Crystals of space group Pm that contain nitrogen: mean nearest-neighbour distance and lattice parameter b

The table below gives the mean nearest-neighbour distance and lattice parameter b of 15 crystals of space group Pm that contain nitrogen, as calculated with PBE in SIESTA 5.4.2. The mean atomic mass is not a result of the calculations. It follows directly from the chemical formula.

| crystal | mean atomic mass (u) | mean nearest-neighbour distance (Å) | b (Å) |
|---|---|---|---|
| AlGaIn6N8 | 56.1 | 2.0901 | 3.50 |
| Zr3Si3N8 | 33.6 | 1.8579 | 3.21 |
| ScAl2InN4 | 33.7 | 1.9642 | 3.33 |
| HfGe5N8 | 46.7 | 1.8816 | 3.19 |
| Ga4AsP2N | 53.7 | 2.2167 | 3.80 |
| Si5GeN8 | 23.2 | 1.7569 | 2.97 |
| GeSn2N4 | 52.3 | 1.9788 | 3.37 |
| Al4AsP2N | 32.4 | 2.1793 | 3.74 |
| AlGaIn2N4 | 47.8 | 1.9920 | 3.37 |
| In8Sb3N5 | 84.6 | 2.3235 | 3.77 |
| Si3Ge3N8 | 29.6 | 1.7909 | 3.03 |
| ScGa2InN4 | 44.4 | 2.0200 | 3.39 |
| In4SbAs2N | 93.1 | 2.4828 | 4.25 |
| HfGe2N4 | 54.3 | 1.9000 | 3.24 |
| Ge2SiN4 | 32.8 | 1.8092 | 3.07 |

In general, a larger mean nearest-neighbour distance is accompanied by a larger lattice parameter b, though the relation is not strict. Compare HfGe5N8 and Zr3Si3N8: the mean nearest-neighbour distance is larger for HfGe5N8 (1.8816 Å against 1.8579 Å), whereas the lattice parameter b of HfGe5N8 is smaller (3.19 Å against 3.21 Å). This does not follow the tendency. The lattice parameter b ranges from 2.97 Å for Si5GeN8 to 4.25 Å for In4SbAs2N.